Calculated volume per atom and band gap of crystals that contain oxygen

The table below lists the volume per atom and band gap of 11 crystals that contain oxygen, as calculated with vdW-DF-cx in Quantum ESPRESSO 7.5.

| crystal | volume per atom (Å³) | band gap (eV) |
|---|---|---|
| ZnSO4 (F-43m) | 20.0 | 4.281 |
| LaAlO3 (R-3c) | 10.9 | 3.896 |
| CaO (rock salt) | 13.7 | 3.639 |
| PbZrO3 (Amm2) | 14.5 | 2.654 |
| KTaO3 (cubic perovskite) | 12.7 | 2.195 |
| BaTiO3 (P4mm) | 12.7 | 1.911 |
| PbTiO3 (P4mm) | 12.4 | 1.736 |
| GeO (rock salt) | 13.1 | 0.000 |
| SnO (rock salt) | 16.2 | 0.000 |
| CdO (rock salt) | 13.0 | 0.000 |
| CdO (CsCl type) | 12.1 | 0.000 |

The largest volume per atom in the table belongs to ZnSO4, at 20.0 Å³, and the smallest to LaAlO3, at 10.9 Å³. The volume per atom and the band gap of these crystals do not appear to be related in any clear way.